**Computed band gap, ionisation energy and electron affinity of selected films that contain niobium**

The table below lists the band gap, ionisation energy and electron affinity of 14 films that contain niobium, as calculated with HSE06@PBE in GPAW. The calculations start from structures that had already been relaxed at the PBEsol level.

```
crystal           crystal structure    film  band gap (eV)  ionisation energy (eV)  electron affinity (eV)
Li2NbBiO6(11-20)                R-3  10.4 Å          2.395                    8.40                    6.00
LiNbS3(11-20)                   R-3   9.2 Å          1.755                    6.73                    4.97
NbBO4(110)                 I4_1/amd   8.8 Å          4.779                    9.11                    4.33
YNbSN2(11-20)                 P-6m2   3.6 Å          2.545                    6.72                    4.17
LaNbSi2O8(100)                I-4m2   6.9 Å          4.536                    8.36                    3.82
Nb2O5(100)                     C2/m  12.9 Å          3.379                    7.00                    3.63
NbAlO4(100)                    C2/m  11.6 Å          5.396                    8.95                    3.56
TaNbO5(100)                  Pmn2_1   9.6 Å          4.111                    7.36                    3.25
CsNbF6(11-20)                   R-3  12.0 Å          8.083                   11.22                    3.14
LiNbO3(11-20)                   R3c  10.3 Å          5.052                    8.13                    3.08
NbGaO4(110)                    C2/m  10.8 Å          5.385                    8.40                    3.02
Ba2YNbO6(110)                 Fm-3m  11.9 Å          3.960                    6.39                    2.43
NbN(110)                     I4_1md   7.1 Å          0.412                    2.75                    2.33
LaNbO4(001)                  I4_1/a  11.5 Å          5.921                    8.05                    2.13
```

Crystals with a larger band gap tend, on the whole, to have a higher ionisation energy as well. One departure from this pattern concerns TaNbO5(100) and Li2NbBiO6(11-20). The band gap of TaNbO5(100) is larger (4.111 eV against 2.395 eV), while its ionisation energy is lower (7.36 eV against 8.40 eV). LaNbO4(001) is a further exception when compared with NbBO4(110). Its band gap is larger (5.921 eV, compared with 4.779 eV for NbBO4(110)), whereas its ionisation energy is lower (8.05 eV, compared with 9.11 eV). At the upper end of the band gap values stands CsNbF6(11-20), with 8.083 eV. At the lower end stands NbN(110), with 0.412 eV.